# Table of effective hole mass, bulk modulus, Young's modulus and Debye temperature for crystals of four elements

Here we look at 9 crystals of four elements. Their effective hole mass, bulk modulus, Young's modulus and Debye temperature were calculated with PBEsol in VASP and are given in the table.

| crystal | hole mass (mₑ) | bulk modulus (GPa) | Young's modulus (GPa) | elastic Debye temperature (K) |
|---|---|---|---|---|
| GaIn2AsP2 (Imm2) | 0.106 | 67.68 | 90.80 | 306.51 |
| Li4Zn4As3P (P-43m) | 0.145 | 62.78 | 111.84 | 411.87 |
| Li4Mg3ZnAs4 (P-43m) | 0.229 | 51.33 | 92.18 | 413.73 |
| Al4SbAs2P (Cm) | 0.240 | 69.33 | 94.99 | 371.94 |
| GaCu2BS4 (I-42m) | 0.385 | 105.43 | 121.88 | 431.74 |
| YScIn2N4 (R3m) | 0.413 | 183.37 | 270.24 | 561.40 |
| Li2HSeCl (Imma) | 0.998 | 14.44 | 9.76 | 158.05 |
| CsKPt4Se6 (R3m) | 1.006 | 26.44 | 34.38 | 149.73 |
| Mg2HfTiO6 (P4/mmm) | 1.613 | 185.61 | 220.54 | 590.67 |

Sorting by Debye temperature leaves the effective hole mass without a clear pattern. The 4 crystals that contain arsenic have a mean effective hole mass of 0.180 mₑ, the others one of 0.883 mₑ.